Crystals of space group P3m1 that contain selenium: calculated band gaps

We calculated the band gaps of 14 crystals of space group P3m1 that contain selenium with WC, using Elk, and the results are collected in the following table. These calculations were performed on structures relaxed earlier with PBEsol. The mean atomic mass was obtained from the formula and not from the calculations.

```
crystal,mean atomic mass (u),band gap (eV)
MgBeSe2,47.8,2.53
MgZnSe2,61.9,1.53
Zn2Be2Te2SeS,64.4,1.01
MgZn3Se4,67.0,1.37
Sn2SeS,87.1,0.00
Zn2Cd2Te2SeS,90.2,0.59
ZnHgSeS,94.3,0.18
ZnCdTeSe,96.1,0.63
MgPbSe2,97.4,0.92
ZnHgSe2,106.0,0.00
Zn2Hg2Te2SeS,112.3,0.00
HgCdSe2,117.7,0.00
HgPbSe2,141.4,0.32
Pb3TeSeS,143.4,0.33
```

The mean band gap is 1.59 eV for the 4 crystals that contain magnesium and 0.31 eV for the rest of the set. As a rule, though not without exceptions, crystals whose mean atomic mass is higher have a smaller band gap. One departure from the trend involves Pb3TeSeS and Sn2SeS: Pb3TeSeS has the higher mean atomic mass of the two (143.4 u versus 87.1 u) but the larger band gap (0.33 eV versus 0.00 eV).